## Density and mean nearest-neighbour distance for a set of crystals of four elements

The following table summarises the density and mean nearest-neighbour distance obtained so far for 12 crystals of four elements. Every value comes from a calculation with MACE-MPA-0, run in MACE 0.3.16.

<table>
<tr><th>crystal</th><th>structure</th><th>density (g/cm³)</th><th>mean nearest-neighbour distance (Å)</th></tr>
<tr><td>Mg6ZnGeSe8</td><td>C2/m</td><td>4.52</td><td>2.7446</td></tr>
<tr><td>Mn2Rh2SbAs3</td><td>Pm</td><td>8.36</td><td>2.4525</td></tr>
<tr><td>MgZnSeS</td><td>R3m</td><td>3.53</td><td>2.4472</td></tr>
<tr><td>Cu2HgGeS4</td><td>I-4</td><td>5.33</td><td>2.3346</td></tr>
<tr><td>ZrTi2WC4</td><td>R-3m</td><td>7.93</td><td>2.1964</td></tr>
<tr><td>Ti3Nb2Cr3N8</td><td>Pm</td><td>6.56</td><td>2.0758</td></tr>
<tr><td>La2TiZnO6</td><td>R-3</td><td>6.42</td><td>2.0679</td></tr>
<tr><td>HfTiTa2O8</td><td>C222</td><td>7.59</td><td>2.0192</td></tr>
<tr><td>CaTiRu2O6</td><td>R32</td><td>5.80</td><td>1.9669</td></tr>
<tr><td>TiAlBi2O6</td><td>Amm2</td><td>7.77</td><td>1.9492</td></tr>
<tr><td>CaPbB4C4</td><td>I422</td><td>4.70</td><td>1.7966</td></tr>
<tr><td>Ca3Zn3B2N6</td><td>I4mm</td><td>3.81</td><td>1.7859</td></tr>
</table>

No consistent trend links the mean nearest-neighbour distance to the density across these crystals. Among these crystals, Mg6ZnGeSe8 has the largest mean nearest-neighbour distance, at 2.7446 Å, while Ca3Zn3B2N6 has the smallest, at 1.7859 Å.